The volume per atom and minimum optical phonon frequency of crystals that contain rhenium

Here we look at 8 crystals that contain rhenium. For each one, the table gives the volume per atom and minimum optical phonon frequency, calculated with PBE using the unnamed plane-wave code.

| crystal | volume per atom (Å³) | min. optical phonon at Γ (cm⁻¹) |
|---|---|---|
| AuReO4 (I4_1/a) | 15.617 | -46.4 |
| AgRe2 (Cmmm) | 15.522 | 51.7 |
| ReMoO6 (P4mm) | 13.757 | 57.0 |
| LiReO4 (Fd-3m) | 14.293 | 69.9 |
| ReTeS (F-43m) | 21.997 | 85.6 |
| ReW3 (P2/m) | 15.850 | 104.4 |
| TiReSi (P-62m) | 14.476 | 141.3 |
| TiRe2Mo (Heusler) | 15.249 | 174.4 |

The volume per atom does not follow the minimum optical phonon frequency in any clear way for these crystals. The largest volume per atom belongs to ReTeS (21.997 Å³), and the smallest to ReMoO6 (13.757 Å³). As a rule, PBE gives slightly larger volumes than measured. The densities are then slightly lower than measured. When reading the phonon frequencies, keep one rule in mind. Negative values are really imaginary frequencies, and their presence shows that the structure is not stable in this form.